Crystals that contain zirconium and their entropy at 298 K and c-axis thermal expansion coefficient at 300 K

Here we collect the entropy at 298 K and c-axis thermal expansion coefficient at 300 K of 15 crystals that contain zirconium. The values come from calculations with PBEsol, run in VASP. The mean atomic mass is set by the formula of each crystal. The calculations do not affect it.

```
crystal,structure,entropy at 298 K (J/(K·mol of atoms)),mean atomic mass (u),c-axis thermal expansion coefficient at 300 K (×10⁻⁶/K)
ZrMoN2,P-6m2,19.1,53.8,-16.7
ZrSiC2,P3m1,15.8,35.8,-3.4
ZrCO4,I4_1/amd,11.8,27.9,2.3
ZrHf2C3,P-3m1,18.4,80.7,5.2
ZrTaC2,P4/mmm,18.4,74.0,5.2
ZrTaC2,R-3m,18.3,74.0,5.3
ZrHfN2,R-3m,20.5,74.4,5.6
Zr2CN,P4/mmm,17.3,52.1,5.9
Zr2TaC2N,P-3m1,18.3,66.9,6.6
ZrTiN2,R-3m,17.3,41.8,6.6
Zr2CO,R-3m,19.9,52.6,6.8
ZrSiO,P4/nmm,20.6,45.1,7.2
ZrSiS,P4/nmm,22.1,50.5,8.9
ZrAu2,I4/mmm,42.0,161.7,9.1
ZrPd2,I4/mmm,38.6,101.4,11.6
```

In this table, the entropy at 298 K of ZrAu2 is the highest, at 42.0 J/(K·mol of atoms). That of ZrCO4 is the lowest, at 11.8 J/(K·mol of atoms). There is a trend between the entropy at 298 K and the c-axis thermal expansion coefficient at 300 K. Crystals with a higher entropy at 298 K mostly show a larger c-axis thermal expansion coefficient at 300 K. ZrMoN2 and Zr2CN break the pattern. The entropy at 298 K is 19.1 J/(K·mol of atoms) for ZrMoN2 and 17.3 J/(K·mol of atoms) for Zr2CN. The c-axis thermal expansion coefficient at 300 K is -16.7 ×10⁻⁶/K for ZrMoN2 and 5.9 ×10⁻⁶/K for Zr2CN, so that of ZrMoN2 is smaller.